**Distance to the site's neighbours, change in volume per atom, density of states near the Fermi level and substitution energy of point defects in crystals that contain antimony**

Listed here are 10 point defects in crystals that contain antimony together with their distance to the site's neighbours, change in volume per atom, density of states near the Fermi level and substitution energy, each value having been calculated at the PBEsol level in VASP.

```
crystal   crystal structure                                                              defect  mean distance to neighbours (Å)  change in volume (%)  DOS within 0.4 eV of the Fermi level (states/eV per atom)  substitution energy (eV)
La4Sb3                I-43d                                          Bi-doped, cell of 28 atoms                             3.36                 0.427                                                        0.9                     0.457
FeSb                   Cmcm                                          Si-doped, cell of 32 atoms                             2.45                -1.503                                                        0.8                     0.043
Zr2CuSb3              P-4m2                                          Sn-doped, cell of 24 atoms                             2.87                 0.205                                                        0.6                     0.658
ScNi2Sb             Heusler                                          Si-doped, cell of 32 atoms                             2.45                -1.529                                                        0.5                    -0.528
Sb                     R-3m                                          Te-doped, cell of 32 atoms                             3.15                -0.156                                                        0.3                     0.204
Cu4SbAs                P4mm                                           P-doped, cell of 24 atoms                             2.56                -0.826                                                        0.3                     0.081
LiMgSb         half-Heusler                                          Si-doped, cell of 24 atoms                             2.68                -2.031                                                        0.3                     1.725
MgAgSb                I-4m2  S-doped, +1.2% biaxial strain in the (001) plane, cell of 24 atoms                             2.76                -1.067                                                        0.2                     0.255
CaZn2Sb2              P-3m1                                          Te-doped, cell of 30 atoms                             2.83                 0.513                                                        0.2                    -0.131
AlGaSbP                 R3m                                          Mg-doped, cell of 28 atoms                             2.63                 0.158                                                        0.1                     0.463
```

As a rule, those crystals whose distance to the site's neighbours is larger also have a change in volume per atom that is larger. An exception is Te-doped Sb compared with Te-doped CaZn2Sb2. Its distance to the site's neighbours is larger: 3.15 Å versus 2.83 Å. Its change in volume per atom is smaller: -0.156 % versus 0.513 %.

The energies listed refer to neutral defects and to exchange of atoms with the pure elements.